### Lattice parameter a and minimum direct gap of crystals of space group P6_3/mmc, calculated values

Using Quantum ESPRESSO at the AM05 level, I obtained the lattice parameter a and minimum direct gap of 6 crystals of space group P6_3/mmc, as listed below. I did not calculate the mean atomic mass. It is fixed by the chemical formula alone.

```
crystal  mean atomic mass (u)  a (Å)  minimum direct gap (eV)
LiO                      11.5   3.15                     2.13
ScN                      29.5   3.69                     1.08
YN                       51.5   3.99                     0.88
SrO                      51.8   4.25                     2.75
InCuO2                   52.6   3.31                     0.75
LaN                      76.5   4.27                     0.25
```

Among these crystals, the lattice parameter a of LaN is largest, at 4.27 Å, while that of LiO is smallest, at 3.15 Å. Crystals with a larger lattice parameter a mostly have a higher mean atomic mass as well. Not every pair follows this. For YN the lattice parameter a is 3.99 Å and for InCuO2 it is 3.31 Å, so YN has the larger lattice parameter a, yet the mean atomic mass of YN, 51.5 u, is lower than that of InCuO2, 52.6 u.